Here we collect 9 point defects in crystals that contain oxygen. For each, the outward shift of the neighbours and maximum shift of a host atom were calculated with PET-MAD-S 1.6, using UPET.

```
crystal    crystal structure                                      defect  mean outward shift of neighbours (Å)  max. shift of a host atom (Å)
ReW2O9                  Cmmm          Re-on-W antisite, cell of 24 atoms                                 -0.03                           0.04
Sc2AlGaO6                 R3         Al-on-Ga antisite, cell of 40 atoms                                 -0.05                           0.06
PtMoO4                  Cmmm         Mo-on-Pt antisite, cell of 24 atoms                                 -0.04                           0.14
NaTlO2                  R-3m                 O vacancy, cell of 27 atoms                                  0.09                           0.15
PbSO3                 P2_1/m   O vacancy (site 1 of 2), cell of 39 atoms                                 -0.13                           0.16
BaNbO3      cubic perovskite                Nb vacancy, cell of 39 atoms                                  0.16                           0.18
LiAg3O2                 Ibam  Ag vacancy (4-fold site), cell of 23 atoms                                  0.34                           0.34
SrW2O6                  C2/m   O vacancy (site 1 of 2), cell of 26 atoms                                 -0.07                           0.42
Ba2ScPbO6              Fm-3m         Sc-on-Ba antisite, cell of 30 atoms                                 -0.09                           0.94
```

For the outward shift of the neighbours, the two extremes are the Ag vacancy in LiAg3O2, at 0.34 Å, and the O vacancy in PbSO3, at -0.13 Å. For this set of crystals, the maximum shift of a host atom and the outward shift of the neighbours vary without any clear link between them.